The band gap and shear modulus given here for 12 crystals of three elements are calculated values (PBE, the unnamed code). The mean atomic mass is not a calculated result but follows directly from the chemical formula.

```json
[
  {"crystal": "RbLi2Au3", "structure": "P-3m1", "band gap (eV)": 0.000, "mean atomic mass (u)": 115.04, "shear modulus (GPa)": 11.96},
  {"crystal": "AuHO", "structure": "Fddd", "band gap (eV)": 0.000, "mean atomic mass (u)": 71.33, "shear modulus (GPa)": 30.62},
  {"crystal": "PdPtF6", "structure": "R-3", "band gap (eV)": 0.000, "mean atomic mass (u)": 51.94, "shear modulus (GPa)": 7.02},
  {"crystal": "InAgO2", "structure": "R-3m", "band gap (eV)": 0.215, "mean atomic mass (u)": 63.67, "shear modulus (GPa)": 31.09},
  {"crystal": "Mg3SbAs", "structure": "Pmm2", "band gap (eV)": 0.402, "mean atomic mass (u)": 53.92, "shear modulus (GPa)": 22.46},
  {"crystal": "Sr3GaN3", "structure": "P6_3/m", "band gap (eV)": 0.580, "mean atomic mass (u)": 53.51, "shear modulus (GPa)": 37.49},
  {"crystal": "Al2InSb3", "structure": "Imm2", "band gap (eV)": 0.595, "mean atomic mass (u)": 89.01, "shear modulus (GPa)": 25.56},
  {"crystal": "GeSn3O8", "structure": "P2/m", "band gap (eV)": 0.644, "mean atomic mass (u)": 46.40, "shear modulus (GPa)": 89.81},
  {"crystal": "TiSiO4", "structure": "Cmmm", "band gap (eV)": 1.106, "mean atomic mass (u)": 23.32, "shear modulus (GPa)": 144.45},
  {"crystal": "Cd2As2O7", "structure": "C2/m", "band gap (eV)": 1.687, "mean atomic mass (u)": 44.24, "shear modulus (GPa)": 30.57},
  {"crystal": "ScInN2", "structure": "C2", "band gap (eV)": 1.714, "mean atomic mass (u)": 46.95, "shear modulus (GPa)": 103.19},
  {"crystal": "AlGa2N3", "structure": "Imm2", "band gap (eV)": 2.273, "mean atomic mass (u)": 34.74, "shear modulus (GPa)": 107.80}
]
```

Among the listed crystals, the shear modulus is highest for TiSiO4 (144.45 GPa) and lowest for PdPtF6 (7.02 GPa). A higher shear modulus is mostly accompanied by a larger band gap in this table. One deviation concerns AuHO and Mg3SbAs: with 30.62 GPa against 22.46 GPa, AuHO has the higher shear modulus, yet its band gap, 0.000 eV, is smaller than the 0.402 eV of Mg3SbAs. Although the shear modulus of AuHO (30.62 GPa) is close to that of Cd2As2O7 (30.57 GPa), their band gap differs markedly: 0.000 eV against 1.687 eV. For the 3 crystals that contain nitrogen, the mean shear modulus is 82.83 GPa. For the remaining crystals it is 43.73 GPa.